Overview of volume per atom, Young's modulus and Debye temperature in crystals that contain selenium

Below are the volume per atom, Young's modulus and Debye temperature of 15 crystals that contain selenium. All values were calculated with PET-OMAD-S using UPET.

| crystal | volume per atom (Å³) | Young's modulus (GPa) | elastic Debye temperature (K) |
|---|---|---|---|
| Sc4SeN3 (Pm-3m) | 13.367 | 285.5 | 696 |
| Li2Se (antifluorite) | 17.530 | 57.9 | 362 |
| Zn2TeSe (R-3m) | 20.445 | 69.9 | 240 |
| AlCuSe2 (I-42d) | 21.291 | 71.2 | 283 |
| Na2Pd3Se4 (Fddd) | 22.064 | 22.5 | 144 |
| Li2AlInSe4 (I-4) | 24.319 | 39.1 | 221 |
| Mg6Se5S (Cm) | 25.516 | 33.7 | 226 |
| Pb2SeS (P4/mmm) | 27.112 | 61.3 | 190 |
| La4PSe3 (Pm-3m) | 27.201 | 59.0 | 207 |
| SbAs3Te5Se (Cm) | 27.208 | 49.4 | 190 |
| Pb5Se3S2 (C2/m) | 27.322 | 60.9 | 188 |
| Mg2Zn2Te3Se (Fmm2) | 28.887 | 44.4 | 207 |
| Sr3PbSe4 (Pm-3m) | 29.458 | 63.6 | 229 |
| Pb6Te5Se (C2/m) | 32.567 | 52.2 | 162 |
| CsKMgSe2 (P-4m2) | 33.394 | 26.4 | 174 |

Volume per atom ranges from 13.367 Å³ for Sc4SeN3 to 33.394 Å³ for CsKMgSe2. Where the Debye temperature is higher, the volume per atom tends to be smaller. Against the tendency, Sr3PbSe4 has a higher Debye temperature than Na2Pd3Se4 (229 K against 144 K) and still a volume per atom that is larger, 29.458 Å³ against 22.064 Å³. Of the crystals in the table, 4 contain lead. Their mean volume per atom is 29.115 Å³, while the remaining ones average 23.747 Å³.